### Maximum gap near the Fermi level, maximum atomic spin moment and change in volume per atom for a set of point defects in crystals that contain barium

Below are 6 point defects in crystals that contain barium with their maximum gap near the Fermi level, maximum atomic spin moment and change in volume per atom. The values come from calculations with PBE, run in VASP.

```
crystal    crystal structure                      defect  max. gap near the Fermi level (eV)  max. spin moment of an atom (μB)  change in volume (%)
Ba2LaTaO6                R-3                     16.7% N                                2.16                              0.51                 1.828
BaI2                    Pnma                    12.5% Se                                2.18                              0.43                 1.101
Ba2I2O                  Ibam                    12.5% Se                                2.26                              0.41                -1.549
BaMgSe2                 R-3m  Bi-doped, cell of 28 atoms                                0.70                              0.28                 2.587
BaTiH2Se2               Pmm2   P-doped, cell of 24 atoms                                0.35                              0.27                -0.911
Ba2TaAlO6             P4/mmm  Pb-doped, cell of 40 atoms                                0.43                              0.23                 9.101
```

The maximum gap near the Fermi level ranges from 0.35 eV for P-doped BaTiH2Se2 to 2.26 eV for Ba2I2O with 12.5% Se. Crystals with a larger maximum gap near the Fermi level mostly have a larger maximum atomic spin moment. The tendency does not hold for Ba2I2O with 12.5% Se and Ba2LaTaO6 with 16.7% N. The maximum gap near the Fermi level of Ba2I2O with 12.5% Se is larger (2.26 eV, against 2.16 eV for Ba2LaTaO6 with 16.7% N). Its maximum atomic spin moment is smaller (0.41 μB, against 0.51 μB).